The table below lists the effective hole mass and density of 6 crystals of space group P6_3/mmc, calculated with vdW-DF-cx in SIESTA 5.4.2.

| crystal | hole mass (mₑ) | density (g/cm³) |
|---|---|---|
| Na3P | 0.25 | 1.73 |
| ScN | 0.33 | 3.68 |
| Li3P | 0.66 | 1.41 |
| LiNbO2 | 0.67 | 5.71 |
| NaNbSe2 | 0.80 | 5.56 |
| ScAgO2 | 1.67 | 5.60 |

In most cases a crystal with a larger effective hole mass than another also has a higher density. One pair that goes against it is Li3P (effective hole mass 0.66 mₑ, density 1.41 g/cm³) and Na3P (effective hole mass 0.25 mₑ, density 1.73 g/cm³). Li3P has the larger effective hole mass, yet its density is lower. Compare Li3P and LiNbO2: the effective hole mass is almost equal (0.66 mₑ against 0.67 mₑ), while the density is 1.41 g/cm³ against 5.71 g/cm³. ScAgO2 has the largest effective hole mass, 1.67 mₑ, and Na3P the smallest, 0.25 mₑ.